### Computed values for crystals that contain oxygen: refractive index at 193 nm and refractive index at 589 nm

Calculated with r2SCAN (shifted to the r2SCANh gap) in VASP, the refractive index at 193 nm and refractive index at 589 nm of 6 crystals that contain oxygen are set out below. Mean atomic masses are taken from the formulae and do not come from the calculations.

```
crystal  structure  refractive index at 193 nm  mean atomic mass (u)  refractive index at 589 nm
ZnGeO3         R3c                         2.2                 37.20                         2.0
ZnSiO3         R3c                         2.1                 28.29                         1.8
LiVO3          R-3                         1.9                 21.18                         2.4
VAgO3          R-3                         1.7                 41.36                         3.0
VAuO3          R-3                         1.5                 59.18                         4.1
VCuO3          R-3                         1.1                 32.50                         4.2
```

The refractive indices at 193 nm and refractive indices at 589 nm broadly run in opposite directions: crystals with a higher refractive index at 193 nm mostly show a lower refractive index at 589 nm. The tendency does not hold for ZnGeO3 and ZnSiO3. Here the crystal with the higher refractive index at 193 nm, ZnGeO3 (2.2 against 2.1), has the higher refractive index at 589 nm (2.0 against 1.8). The highest refractive index at 193 nm in the table belongs to ZnGeO3, at 2.2, and the lowest to VCuO3, at 1.1.